Shear modulus, longitudinal speed of sound and Debye temperature of crystals of two elements

For 12 crystals of two elements, we calculated the shear modulus, longitudinal speed of sound and Debye temperature with MACE-MPA-0, using MACE, and collect the results here.

\begin{tabular}{lrrrr}
\hline
crystal & structure & shear modulus (GPa) & longitudinal speed of sound (km/s) & elastic Debye temperature (K) \\
\hline
ZrW & Cmmm & 51.5 & 4.632 & 260.12 \\
ReW & Cmmm & 114.3 & 4.922 & 321.77 \\
Nb3W & P4/mmm & 28.7 & 4.741 & 211.25 \\
CrH2 & fluorite & 71.9 & 6.213 & 684.06 \\
Nb3Al5 & Pmmm & 68.6 & 6.862 & 474.20 \\
AlPd3 & Cu3Au type & 55.7 & 4.825 & 326.72 \\
ZnP2 & Pna2\_1 & 32.4 & 5.780 & 371.75 \\
La3Sn & Cu3Au type & 23.4 & 3.180 & 191.33 \\
TaCu & R-3m & 34.1 & 3.743 & 217.19 \\
CoCu & P4/mmm & 69.8 & 5.368 & 414.40 \\
CoRu7 & P4/mmm & 189.0 & 6.888 & 556.24 \\
NbW3 & P4/mmm & 126.9 & 5.546 & 366.82 \\
\hline
\end{tabular}

Looking across the table, shear modulus and Debye temperature mostly move together, a higher shear modulus usually meaning a higher Debye temperature. Compare ReW and Nb3Al5: ReW has the higher shear modulus, 114.3 GPa against 68.6 GPa, yet its Debye temperature of 321.77 K is lower than the 474.20 K found for Nb3Al5.

ZrW is another exception: its shear modulus of 51.5 GPa is higher than the 32.4 GPa of ZnP2, yet its Debye temperature of 260.12 K is lower than the 371.75 K of ZnP2. The highest shear modulus in the table belongs to CoRu7 (189.0 GPa), the lowest to La3Sn (23.4 GPa).